We calculated distance to the site's neighbours and change in volume per atom for 9 point defects in crystals that contain manganese. The method was MACE-MPA-0, and the program was MACE 0.3.16.

```
crystal    crystal structure                                             defect  mean distance to neighbours (Å)  change in volume (%)
MnFeNi5Pt             P4/mmm                                              5% Li                           2.5694                  0.49
MnGa                  P4/mmm  12.5% Mo, +1.5% biaxial strain in the (001) plane                           2.7225                  2.16
Ti2MnNiO6                 R3                         Cr-doped, cell of 40 atoms                           2.0694                  0.25
Mn2BiSb                P-6m2                                             25% Pb                           2.8597                  0.07
VMn                CsCl type                                           6.25% Mo                           2.5433                  1.63
MnB2                  P6/mmm                         Mo-doped, cell of 24 atoms                           2.2938                  4.21
MnPt3             Cu3Au type                         Sn-doped, cell of 32 atoms                           2.8204                  1.16
MnZn4Se5                 R3m                         Ga-doped, cell of 30 atoms                           2.5033                  0.18
MnSe               NiAs type                         Au-doped, cell of 36 atoms                           2.8313                  0.53
```

No clear pattern links the distance to the site's neighbours to the change in volume per atom in this set.